**Maximum shift of a host atom and defect formation energy in a set of hydrogen interstitials**

We list 9 hydrogen interstitials in the table below. Each row shows the maximum shift of a host atom and defect formation energy of one crystal. These values were computed with PET-MAD-S 1.6 in UPET.

```
crystal   crystal structure                            defect  max. shift of a host atom (Å)  defect formation energy (eV)
Al4CuIr                R-3m  H interstitial, cell of 25 atoms                            0.1                          0.32
HfTaN2                P-6m2  H interstitial, cell of 37 atoms                            0.0                          0.58
Ir                      fcc  H interstitial, cell of 37 atoms                            0.0                          1.09
Si                     Ia-3  H interstitial, cell of 33 atoms                            0.0                          0.70
Al3Pt2                P-3m1  H interstitial, cell of 31 atoms                            0.2                          0.68
Al3Cu2                P-3m1  H interstitial, cell of 31 atoms                            0.1                          0.94
CaN2                 I4/mmm  H interstitial, cell of 25 atoms                            0.2                          0.74
InSb            zinc blende  H interstitial, cell of 33 atoms                            0.5                          1.01
ScTi2Pt9             P4/mmm  H interstitial, cell of 25 atoms                            0.1                          0.81
```

No crystal in the table has a defect formation energy above that of the H interstitial in Ir, which is 1.09 eV. None has a defect formation energy below that of the H interstitial in Al4CuIr, which is 0.32 eV. In this table, the maximum shift of a host atom and the defect formation energy show no clear relation. Every defect is neutral. The pure elements serve as the source and sink of the exchanged atoms.